### Results for crystals that contain arsenic: shear modulus, formation energy and mean nearest-neighbour distance

This table collects 8 crystals that contain arsenic. Their shear modulus, formation energy and mean nearest-neighbour distance were calculated with UPET at the PET-OMat-S level.

```
crystal            shear modulus (GPa)  formation energy (eV/atom)  mean nearest-neighbour distance (Å)
Y3ZnTlAs3P (R3m)                     9                      -0.780                                2.680
GaIn4SbAs4 (Imm2)                   26                      -0.218                                2.625
AlIn2As3 (I-4m2)                    29                      -0.301                                2.587
Al6Sb4AsP (Pm)                      31                      -0.242                                2.548
Al2In4As5P (P1)                     30                      -0.317                                2.510
Al4As3P (Cm)                        42                      -0.510                                2.435
Al4AsP3 (P6_3mc)                    45                      -0.587                                2.395
AlBSbAs (Pmm2)                      42                       0.161                                2.311
```

As a rule of thumb for this set, the higher the shear modulus, the smaller the mean nearest-neighbour distance, with some exceptions. The trend does not hold for Al6Sb4AsP and Al2In4As5P. Al6Sb4AsP has a higher shear modulus than Al2In4As5P (31 GPa and 30 GPa). Its mean nearest-neighbour distance of 2.548 Å is still larger than the 2.510 Å of Al2In4As5P. Among the crystals in the table, Al4AsP3 has the highest shear modulus at 45 GPa, and Y3ZnTlAs3P has the lowest at 9 GPa.